# Computed shear modulus and bulk modulus for crystals of space group P-3m1

Calculations with CHGNet 0.3.0, carried out in the chgnet package, provide the shear modulus and bulk modulus of the 15 crystals of space group P-3m1 listed in the table below.

```
crystal     shear modulus (GPa)  bulk modulus (GPa)
CsK2ScV2O8                   23               44.28
Gd2O3                        43              149.73
Pb3Te2Se                      3               31.02
MgBe2P2                      18               16.23
Cs3ScV2O8                    16               39.07
Mg2NbO3                      39              199.50
BaCd2P2                      10               34.50
BaCd2Sb2                      1               15.31
BaCd2As2                      4               32.83
Tl2SnF6                       8               20.12
MnNi2O3                      48               99.54
W2MoO9                       89              190.14
MgBe2As2                     13               85.71
CsScMo2O8                    11               17.23
LiCrS2                       25               60.63
```

Among these crystals, the bulk modulus is highest for Mg2NbO3 (199.50 GPa) and lowest for BaCd2Sb2 (15.31 GPa). Crystals with a higher bulk modulus tend to have a higher shear modulus as well, although the relation is not strict.

The tendency does not hold for BaCd2P2 and MgBe2P2. The bulk modulus is 34.50 GPa for BaCd2P2 and 16.23 GPa for MgBe2P2, but the shear modulus of BaCd2P2, 10 GPa, is lower than the 18 GPa of MgBe2P2. Another case of this kind concerns BaCd2As2 and CsScMo2O8. Of the two, BaCd2As2 has the higher bulk modulus, 32.83 GPa as opposed to 17.23 GPa, whereas its shear modulus is lower: 4 GPa against 11 GPa for CsScMo2O8. Replacing one element by the next member of its group, as in BaCd2P2 34.50 GPa, BaCd2As2 32.83 GPa, BaCd2Sb2 15.31 GPa, lowers the bulk modulus at each step.